# Point defects in crystals that contain germanium and their calculated distance to the site's neighbours and substitution energy

Each row is one of 16 point defects in crystals that contain germanium, and the columns give the distance to the site's neighbours and substitution energy. The numbers are calculated, using PET-OMat-S as implemented in UPET.

```
crystal      crystal structure                             defect  mean distance to neighbours (Å)  substitution energy (eV)
MgGeO3                     R-3         Ga-doped, cell of 40 atoms                            2.066                       3.2
Sc2Ge2S5                     –  As-doped, sheet, cell of 36 atoms                            2.572                       2.8
GeSn                      R-3m         Ta-doped, cell of 28 atoms                            2.620                       2.7
Si2GeN4                     Cc          V-doped, cell of 28 atoms                            1.870                       1.5
Ti2SiGe                   Pmmm         In-doped, cell of 32 atoms                            2.895                       1.1
PtGeSe2S2                    –  Sb-doped, sheet, cell of 36 atoms                            2.663                       0.9
Si2Ge3Sn                  C222          B-doped, cell of 24 atoms                            2.160                       0.8
Si7Ge6Sn                   R3m          P-doped, cell of 42 atoms                            2.446                       0.3
Pt4Si3Ge                    Pm         Co-doped, cell of 32 atoms                            2.620                       0.3
Ti2Si3Ge                    C2         Zr-doped, cell of 36 atoms                            2.781                       0.2
Si3Ge5                    Pmm2         Ga-doped, cell of 32 atoms                            2.456                       0.2
Si3GeSn                    R3m         Al-doped, cell of 30 atoms                            2.495                       0.1
MgCu2GeTe4               I-42m         Ag-doped, cell of 40 atoms                            2.771                       0.0
GeBi2Te4                     –   S-doped, sheet, cell of 28 atoms                            2.767                      -0.1
Si3Ge3As2P4                  –   S-doped, sheet, cell of 36 atoms                            2.346                      -0.2
Si2Ge3SnN8                  Pm         Al-doped, cell of 28 atoms                            1.842                      -1.6
```

The distance to the site's neighbours is largest for In-doped Ti2SiGe (2.895 Å) and smallest for Al-doped Si2Ge3SnN8 (1.842 Å). Knowing the substitution energy of a crystal here doesn't let you guess its distance to the site's neighbours. There is no clear pattern between them. All defects here are neutral. Their energies assume that atoms are exchanged with the pure elements.